For 12 crystals of space group P4/mmm we calculated the net spin moments per atom with WC in GPAW, and the table collects those values. We took the structures as relaxed with PBEsol and then ran the calculations on them. You get the mean atomic mass straight from the formula, so it isn't a calculated result.

```
crystal     mean atomic mass (u)  net moment per atom (μB)
RbFeF4                        36                     0.000
CoNiW2                       121                     0.111
TaVP2                         73                     0.247
Sr2TiMnO6                     37                     0.300
Ca2TiMnO6                     28                     0.300
Mn6GaSnC2                     54                     0.677
TiMnCo4Sn2                    72                     0.862
GaCo4Ni3                      60                     0.948
Al4Co15                       52                     1.081
CoNi                          59                     1.106
MnFe3                         56                     1.759
Fe2CoNi                       57                     1.926
```

If you try to match mean atomic mass against net spin moment per atom, nothing systematic comes out here. For the net spin moment per atom, the 3 crystals that contain iron give a mean of 1.228 μB, and all the others a mean of 0.626 μB. The net spin moment per atom spans from 0.000 μB for RbFeF4 up to 1.926 μB for Fe2CoNi.